## Data set: point defects in crystals that contain selenium and their maximum atomic spin moment and gap between filled and empty levels

The maximum atomic spin moment and gap between filled and empty levels of 9 point defects in crystals that contain selenium are given below. These values come from calculations with PBE in VASP. The crystal structures were relaxed beforehand with PBEsol.

```
crystal,crystal structure,defect,max. spin moment of an atom (μB),gap between filled and empty levels (eV)
Zn2HgTe2Se,P3m1,"Te-on-Hg antisite, cell of 24 atoms",0.5,0.000
Al6Te2Se3S,–,"As-doped, sheet, cell of 36 atoms",0.2,0.269
Mo4Se7S,–,"Mo vacancy (next to 6 Se), sheet, cell of 35 atoms",0.2,0.000
ZnCdSe2,R3m,"Zn vacancy, cell of 27 atoms",0.0,0.000
BaSe,rock salt,"H interstitial, cell of 33 atoms",0.2,0.462
Sb4Te2SeS3,–,"Te vacancy (6-fold site), sheet, cell of 19 atoms",0.0,0.000
GaCuSe2,I-42d,"Mn-doped, −1.6% biaxial strain in the (001) plane, cell of 32 atoms",3.7,0.000
AlGa5Se3S3,–,"Se-on-Ga antisite (next to 1 Al, 2 S and 1 Se), sheet, cell of 36 atoms",0.1,0.098
MgZn4Se4S,R3m,"Bi-doped, cell of 30 atoms",0.4,0.140
```

We look for a trend between the gap between filled and empty levels and the maximum atomic spin moment. This table shows none.